We report the density and lattice parameter a of 13 crystals of the CsCl type that contain copper. The values were obtained from PBEsol calculations in the unnamed code.

```
crystal  density (g/cm³)  a (Å)
GdCu               8.979  3.444
YCu                6.303  3.425
ZrCu               7.664  3.225
ScCu               5.454  3.209
HfCu              12.313  3.196
CdCu               9.551  3.128
TiCu               6.585  3.040
CuPd              10.859  2.962
AlCu               5.824  2.955
CuIr              16.751  2.938
VCu                7.636  2.920
ZnCu               8.690  2.910
NiCu               9.373  2.787
```

We find no clear link between the density and the lattice parameter a in this set. The highest density in the table belongs to CuIr, at 16.751 g/cm³, and the lowest density to ScCu, at 5.454 g/cm³.